### Formation energy, minimum optical phonon frequency and transverse speed of sound of crystals of space group C2/m

The formation energy, minimum optical phonon frequency and transverse speed of sound of 9 crystals of space group C2/m are tabulated below. I obtained them from calculations with PET-MAD-S 1.6, carried out in UPET. The column with the mean atomic mass comes from the formula alone.

```
crystal     mean atomic mass (u)  formation energy (eV/atom)  min. optical phonon at Γ (cm⁻¹)  transverse speed of sound (km/s)
YSc4N5                        34                      −2.143                           175.47                              5.67
TiNbCN                        42                      −1.272                           165.92                              4.81
NaCu3S2                       46                      −0.532                            22.11                              1.91
Zr5SiN6                       47                      −1.570                          −241.07                              4.40
Hf2Ti3NbN6                    56                      −1.821                          −103.20                              3.89
HfNb3N4                       64                      −1.250                           130.07                              4.43
TiGa6W                        81                      −0.172                            92.81                              2.77
ZrTa5C6                       89                      −0.787                            80.76                              3.36
Ta2Cl                        132                      −0.217                           −82.49                              2.00
```

I see a tendency for the formation energy to run against the transverse speed of sound: where the transverse speed of sound is higher, the formation energy is mostly lower. An example against the trend: TiNbCN has a higher transverse speed of sound than Hf2Ti3NbN6, 4.81 km/s compared with 3.89 km/s, and still a higher formation energy, −1.272 eV/atom compared with −1.821 eV/atom. Averaged over the 5 crystals that contain nitrogen, the transverse speed of sound is 4.64 km/s, against 2.51 km/s for the rest. No crystal in the table exceeds YSc4N5 in transverse speed of sound (5.67 km/s), and none falls below NaCu3S2 (1.91 km/s). Reading the phonon frequencies: I have written imaginary frequencies with a minus sign, and any such frequency shows that the structure is not stable in this form.